**Calculated lattice parameter a and elastic constant C13 of crystals of space group P6_3cm**

The lattice parameter a and elastic constant C13 of 6 crystals of space group P6_3cm were calculated with r2SCAN in the unnamed code and are tabulated below.

```
crystal  a (Å)  C13 (GPa)
Li8GeO6   5.47         46
Li8TiO6   5.52         47
Li8SnO6   5.62         44
ScGaO3    5.72        142
LuGaO3    5.93        146
YGaO3     6.05        144
```

Crystals with a larger lattice parameter a generally have a higher elastic constant C13. The tendency does not hold for Li8SnO6 and Li8GeO6: the lattice parameter a of Li8SnO6 is larger (5.62 Å against 5.47 Å), while its elastic constant C13 is lower (44 GPa against 46 GPa). For the 3 crystals that contain gallium, the mean lattice parameter a is 5.90 Å, against 5.54 Å for the others.